For 10 sheets that contain hafnium, band gap, ionisation energy and electron affinity were calculated with PBE0@PBE in GPAW. The table sums up what came out. Structural relaxation was done separately and earlier, with r2SCAN+D3(BJ).

\begin{tabular}{lrrrr}
\hline
crystal & form & band gap (eV) & ionisation energy (eV) & electron affinity (eV) \\
\hline
HfS2 & 4 layers & 2.768 & 7.2 & 4.477 \\
Zr2Hf3SeS9 & single layer & 2.721 & 7.1 & 4.386 \\
Hf2SeS3 & 2 layers & 2.448 & 6.9 & 4.435 \\
HfS3 & 2 layers & 2.733 & 6.8 & 4.086 \\
HfSeS & turned 180°, Se over Hf & 2.295 & 6.6 & 4.321 \\
Hf3Se5S & single layer & 2.231 & 6.5 & 4.237 \\
Hf2Se3S & 2 layers & 2.057 & 6.5 & 4.404 \\
ZrHf3Se8 & single layer & 2.041 & 6.4 & 4.328 \\
ZrHf4Se10 & single layer & 2.070 & 6.4 & 4.295 \\
HfSe2 & 2 layers & 2.033 & 6.4 & 4.324 \\
\hline
\end{tabular}

Sorting by ionisation energy mostly sorts by band gap as well: crystals with a higher ionisation energy generally show a larger band gap. The trend breaks for Zr2Hf3SeS9 and HfS3. With 7.1 eV against 6.8 eV, the ionisation energy of Zr2Hf3SeS9 is higher, while its band gap of 2.721 eV is smaller than the 2.733 eV of HfS3. The 7 crystals that contain sulfur have a mean ionisation energy of 6.8 eV, against 6.4 eV for the rest.